We calculated the Poisson's ratio, formation energy, heat capacity at 300 K and lattice parameter a of 10 crystals with the Heusler structure with PBEsol, using VASP 6.6.1, and collected the results in the table.

| crystal | Poisson's ratio | formation energy (eV/atom) | isobaric heat capacity at 300 K (J/(K·mol of atoms)) | a (Å) |
|---|---|---|---|---|
| YAg2Sn | 0.40 | -0.422 | 25.5 | 6.908 |
| YAu2Sn | 0.42 | -0.728 | 25.5 | 6.926 |
| HfInPd2 | 0.39 | -0.720 | 25.3 | 6.498 |
| YCu2Sn | 0.33 | -0.404 | 25.1 | 6.537 |
| ScAlAu2 | 0.41 | -0.743 | 24.9 | 6.508 |
| LuTiRu2 | 0.32 | -0.486 | 24.3 | 6.329 |
| Al2CuRh | 0.35 | -0.631 | 23.6 | 5.942 |
| LiZnCu2 | 0.37 | -0.085 | 23.5 | 5.777 |
| TiAlRu2 | 0.31 | -0.737 | 23.3 | 6.025 |
| LiNi2Si | 0.31 | -0.546 | 21.5 | 5.481 |

The 3 crystals that contain tin have a mean heat capacity at 300 K of 25.4 J/(K·mol of atoms), the others one of 23.8 J/(K·mol of atoms). In most cases a crystal with a higher heat capacity at 300 K than another also has a larger lattice parameter a. An exception is HfInPd2: its heat capacity at 300 K is higher than that of YCu2Sn (25.3 J/(K·mol of atoms) against 25.1 J/(K·mol of atoms)), yet its lattice parameter a is smaller (6.498 Å against 6.537 Å).